Elemental crystals compared by volume per atom and density

The table collects calculated volume per atom and density for 6 elemental crystals. The method was HSE03, and the program VASP.

| crystal | volume per atom (Å³) | density (g/cm³) |
|---|---|---|
| Mg (hcp) | 22.9 | 1.77 |
| Si (P6_3/mmc) | 20.1 | 2.32 |
| Ag (fcc) | 18.1 | 9.92 |
| Al (fcc) | 16.4 | 2.72 |
| Pt (fcc) | 15.0 | 21.57 |
| C (diamond) | 5.6 | 3.57 |

Crystals with a larger volume per atom mostly have a lower density. Not every pair fits, however. For Ag and Al the volume per atom is 18.1 Å³ and 16.4 Å³, and the density is 9.92 g/cm³ and 2.72 g/cm³, so the larger volume per atom here goes with the higher density. Ag is the denser of the two even though its volume per atom is larger. This is because its atoms are heavier on average, 107.9 u against 27.0 u for Al, and density is the mean atomic mass divided by the volume per atom. The volume per atom ranges from 5.6 Å³ for C to 22.9 Å³ for Mg.